### Transverse speed of sound, Poisson's ratio, longitudinal speed of sound and volume per atom of crystals that contain antimony

What follows are the calculated transverse speed of sound, Poisson's ratio, longitudinal speed of sound and volume per atom of 9 crystals that contain antimony. The method was PBEsol, and the program was the unnamed code.

```
crystal,transverse speed of sound (km/s),Poisson's ratio,longitudinal speed of sound (km/s),volume per atom (Å³)
MnPdSb (half-Heusler),1.77,0.3933,4.22,19.12
Ba2SrPt3Sb3 (R32),1.63,0.3433,3.34,28.03
Sc2PdPtSb2 (P-4m2),2.55,0.2983,4.76,20.86
Na2LiLu3Rh3Sb3 (Imm2),2.28,0.2889,4.18,18.05
Al3InSb3As (Pm),2.47,0.2779,4.46,28.78
Al2SbAs (P3m1),2.87,0.2701,5.12,25.89
KNaSb2O6 (R3),2.63,0.2605,4.62,14.55
Zn2Ge2SbP3 (C2),3.04,0.2512,5.27,21.54
CoSb3 (Im-3),2.86,0.2312,4.83,22.67
```

The transverse speed of sound spans a range from 1.63 km/s for Ba2SrPt3Sb3 to 3.04 km/s for Zn2Ge2SbP3. As a rule, the transverse speed of sound is higher where the longitudinal speed of sound is higher. Compare MnPdSb with Na2LiLu3Rh3Sb3. The longitudinal speed of sound is 4.22 km/s for MnPdSb and 4.18 km/s for Na2LiLu3Rh3Sb3. The transverse speed of sound is 1.77 km/s for MnPdSb and 2.28 km/s for Na2LiLu3Rh3Sb3. So MnPdSb has the higher longitudinal speed of sound but the lower transverse speed of sound.